### Calculated volumes per atom for crystals of space group Pmmm

Below you will find 9 crystals of space group Pmmm. Their volumes per atom were calculated with PBE, and VASP was the program used. The column with the mean atomic mass is worked out from the formula and is not an output of the calculations.

```
crystal     volume per atom (Å³)  mean atomic mass (u)
Si3SnO8                      9.2                    28
ZrSiGe2O8                   10.2                    33
ScTaB4                       9.4                    45
ZrMoSi2                     16.1                    61
CoCu3                       11.7                    62
AlGa2In                     20.5                    70
Y2Zn8InAg                   18.6                    77
Fe2PdPt                     13.9                   103
Ce4Cu2AuPd                  21.6                   124
```

A quick scan shows that the volume per atom ranges from 9.2 Å³ for Si3SnO8 up to 21.6 Å³ for Ce4Cu2AuPd. One trend stands out: when the mean atomic mass is higher, the volume per atom is in most cases larger too. Exceptions do occur, such as Fe2PdPt compared with AlGa2In. With 103 u against 70 u, Fe2PdPt has the higher mean atomic mass, but its volume per atom (13.9 Å³) is smaller than that of AlGa2In (20.5 Å³). Splitting the table into two groups helps. Those that contain silicon, 3 crystals in all, average 11.8 Å³ in volume per atom, compared with 16.0 Å³ for the rest.